## Crystals of two elements: formation energy, density and volume per atom

This table covers 10 crystals of two elements. Their formation energy, density and volume per atom were calculated with r2SCAN using the unnamed plane-wave code.

| crystal | formation energy (eV/atom) | density (g/cm³) | volume per atom (Å³) |
|---|---|---|---|
| AuPd2 (CdI2 type) | −0.038 | 14.375 | 15.8 |
| In3Au (Fm-3m) | 0.018 | 9.518 | 23.6 |
| Th3In5 (Cmcm) | −0.494 | 9.492 | 27.8 |
| Cr3Sn (P6_3/mmc) | 0.462 | 8.081 | 14.1 |
| SiSn (P3m1) | 0.158 | 4.479 | 27.2 |
| BaP (P-6m2) | −1.162 | 4.119 | 33.9 |
| SiC (NiAs type) | 0.495 | 4.008 | 8.3 |
| LaSc7 (P-6m2) | 0.042 | 3.583 | 26.3 |
| Si3C (R3m) | 0.276 | 2.717 | 14.7 |
| CaLi2 (P6_3/mmc) | −0.025 | 1.050 | 28.4 |

SiC shows the highest formation energy in the table (0.495 eV/atom), while BaP shows the lowest (−1.162 eV/atom). The formation energy and the volume per atom mostly move in opposite directions in this table. SiSn runs against this tendency: its formation energy of 0.158 eV/atom is higher than that of AuPd2 (−0.038 eV/atom), yet its volume per atom, 27.2 Å³, is larger than the 15.8 Å³ of AuPd2.